# A computational survey of effective electron mass and band gap in crystals that contain oxygen

The following table summarizes calculated effective electron mass and band gap for 8 crystals that contain oxygen. The calculations employed LDA (VWN) as implemented in FLEUR. Structural relaxation preceded the present calculations and was carried out with HSE06.

| crystal | electron mass (mₑ) | band gap (eV) |
|---|---|---|
| Bi2SeO2 (I4/mmm) | 0.2 | 0.367 |
| SrSnO3 (cubic perovskite) | 0.2 | 1.281 |
| TaAgO3 (cubic perovskite) | 0.3 | 1.530 |
| KTaO3 (cubic perovskite) | 0.4 | 2.081 |
| CaSiO3 (cubic perovskite) | 0.4 | 3.898 |
| Ca2ScTaO6 (Fm-3m) | 0.5 | 3.086 |
| BaCaScTaO6 (F-43m) | 0.5 | 3.065 |
| BeO (P4_2/mnm) | 0.6 | 7.207 |

In general, the effective electron mass is larger where the band gap is larger, although the relation is not strict. A counterexample is given by CaSiO3 and BaCaScTaO6. With a band gap of 3.898 eV, CaSiO3 exceeds BaCaScTaO6 (3.065 eV) in this respect, but its effective electron mass, 0.4 mₑ, is smaller than the 0.5 mₑ found for BaCaScTaO6. Of all entries, BeO shows the largest band gap, 7.207 eV, whereas the band gap of Bi2SeO2, 0.367 eV, is the smallest.